The table lists the mean nearest-neighbour distance and density of 13 crystals that contain nickel, calculated with PET-MAD-S 1.6 in UPET. The mean atomic mass is not a calculated result but follows from the formula.

```json
[
  {"crystal": "Zr6ZnNi (Pm-3)", "mean atomic mass (u)": 83.93, "mean nearest-neighbour distance (Å)": 2.77, "density (g/cm³)": 6.90},
  {"crystal": "ZrNi (Cmcm)", "mean atomic mass (u)": 74.96, "mean nearest-neighbour distance (Å)": 2.65, "density (g/cm³)": 7.49},
  {"crystal": "MgTiNi2Bi2 (R3m)", "mean atomic mass (u)": 101.25, "mean nearest-neighbour distance (Å)": 2.59, "density (g/cm³)": 8.85},
  {"crystal": "Y2Ni2SiTe (R3m)", "mean atomic mass (u)": 75.15, "mean nearest-neighbour distance (Å)": 2.59, "density (g/cm³)": 6.26},
  {"crystal": "Nb8Ni2SiSn (P422)", "mean atomic mass (u)": 83.95, "mean nearest-neighbour distance (Å)": 2.58, "density (g/cm³)": 8.25},
  {"crystal": "ZrAlNi (P-62m)", "mean atomic mass (u)": 58.97, "mean nearest-neighbour distance (Å)": 2.58, "density (g/cm³)": 6.15},
  {"crystal": "NiCu2 (I4/mmm)", "mean atomic mass (u)": 61.93, "mean nearest-neighbour distance (Å)": 2.48, "density (g/cm³)": 9.32},
  {"crystal": "NiPtGe (Pmmn)", "mean atomic mass (u)": 108.80, "mean nearest-neighbour distance (Å)": 2.36, "density (g/cm³)": 12.99},
  {"crystal": "NiCu2 (fluorite)", "mean atomic mass (u)": 61.93, "mean nearest-neighbour distance (Å)": 2.34, "density (g/cm³)": 7.77},
  {"crystal": "Ni7PdSi4Ge4 (Pm)", "mean atomic mass (u)": 57.51, "mean nearest-neighbour distance (Å)": 2.30, "density (g/cm³)": 7.34},
  {"crystal": "Co3NiSi8 (C2/m)", "mean atomic mass (u)": 38.35, "mean nearest-neighbour distance (Å)": 2.29, "density (g/cm³)": 5.08},
  {"crystal": "SrNiO3 (P6_3/mmc)", "mean atomic mass (u)": 38.86, "mean nearest-neighbour distance (Å)": 2.03, "density (g/cm³)": 5.42},
  {"crystal": "Na2NiF6 (Fm-3m)", "mean atomic mass (u)": 24.30, "mean nearest-neighbour distance (Å)": 1.97, "density (g/cm³)": 3.40}
]
```

The mean atomic mass mostly rises with the mean nearest-neighbour distance: a larger mean nearest-neighbour distance tends to mean a higher mean atomic mass. ZrNi and NiPtGe run against this: ZrNi has the larger mean nearest-neighbour distance (2.65 Å against 2.36 Å), yet its mean atomic mass is lower (74.96 u against 108.80 u). Of all entries, Zr6ZnNi has the largest mean nearest-neighbour distance (2.77 Å) and Na2NiF6 the smallest (1.97 Å). For NiPtGe, mean nearest-neighbour distance 2.36 Å and mean atomic mass 108.80 u, for NiCu2 (fluorite), 2.34 Å and 61.93 u: close in mean nearest-neighbour distance, clearly apart in mean atomic mass.